**Calculated minimum direct gaps of crystals that contain lithium**

Below we give the minimum direct gaps for 7 crystals that contain lithium, as calculated with G0W0@r2SCAN in VASP. All calculations use structures that we first relax with PBEsol. We obtain the mean atomic mass from the chemical formula, not from the calculations.

```
crystal	structure	minimum direct gap (eV)	mean atomic mass (u)
Li3AlGa2O6	P-31m	7.334	23.6
LiPbBr3	cubic perovskite	2.829	90.8
LiHS	Pmc2_1	6.129	13.3
LiTaO3	R3c	5.540	47.2
LiTaSe3	R3c	1.274	85.0
Li2In2Te3S	C2	2.639	82.3
LiTaS3	R3c	1.301	56.8
```

Of all entries, Li3AlGa2O6 shows the largest minimum direct gap, at 7.334 eV, while LiTaSe3 shows the smallest minimum direct gap, at 1.274 eV. A larger minimum direct gap mostly goes with a lower mean atomic mass in this set. One exception is LiPbBr3: its minimum direct gap is larger than that of LiTaS3 (2.829 eV against 1.301 eV), yet its mean atomic mass is higher (90.8 u against 56.8 u). In the series LiTaO3 5.540 eV, LiTaS3 1.301 eV, LiTaSe3 1.274 eV, one element moves down its group of the periodic table, and the minimum direct gap decreases with every step.